### Crystals of space group P-3m1, density, volume per atom and minimum direct gap from calculation

For 20 crystals of space group P-3m1, density, volume per atom and minimum direct gap were computed at the LDA level using SIESTA and are summarized in the table. Unlike the other columns, the mean atomic mass follows from the chemical formula rather than from calculation.

| crystal | density (g/cm³) | mean atomic mass (u) | volume per atom (Å³) | minimum direct gap (eV) |
|---|---|---|---|---|
| Li2MgO2 | 2.846 | 14 | 8.191 | 5.28 |
| Ga2InN3 | 7.944 | 49 | 10.322 | 1.16 |
| Sc2O3 | 4.351 | 28 | 10.526 | 3.85 |
| Sc2InN3 | 5.984 | 41 | 11.412 | 2.07 |
| CaZn2N2 | 5.641 | 40 | 11.707 | 1.10 |
| MgAl2H8 | 1.095 | 8 | 11.899 | 4.42 |
| CaMg2N2 | 3.045 | 23 | 12.730 | 2.30 |
| BS | 2.630 | 21 | 13.536 | 3.11 |
| Y2Ge2O5 | 5.279 | 45 | 14.088 | 0.82 |
| Ba3SrTa2O9 | 7.487 | 67 | 14.866 | 3.43 |
| BaMg2N2 | 4.622 | 43 | 15.374 | 1.27 |
| BSe | 4.578 | 45 | 16.284 | 3.06 |
| CaZn2P2 | 4.302 | 47 | 17.970 | 1.12 |
| CaZn2As2 | 5.398 | 64 | 19.729 | 0.55 |
| Al2Se3 | 4.585 | 58 | 21.070 | 1.09 |
| BaCd2P2 | 5.856 | 85 | 24.051 | 0.86 |
| SrMg2As2 | 3.942 | 57 | 24.099 | 1.61 |
| Ca3P2 | 2.509 | 36 | 24.111 | 1.16 |
| Sc2Ge2Te5 | 5.936 | 97 | 27.141 | 0.64 |
| Y2Ge2Te5 | 6.036 | 107 | 29.378 | 0.88 |

The data show a general trend of volume per atom rising with mean atomic mass. Compared with Ca3P2, Ba3SrTa2O9 has a higher mean atomic mass (67 u against 36 u), while its volume per atom is smaller (14.866 Å³ against 24.111 Å³). Another exception concerns Ga2InN3 and BS. Although Ga2InN3 has the higher mean atomic mass of the two (49 u against 21 u), the volume per atom of Ga2InN3 is smaller (10.322 Å³ against 13.536 Å³). Along the series CaZn2N2 11.707 Å³, CaZn2P2 17.970 Å³, CaZn2As2 19.729 Å³, the volume per atom increases at each step down the group.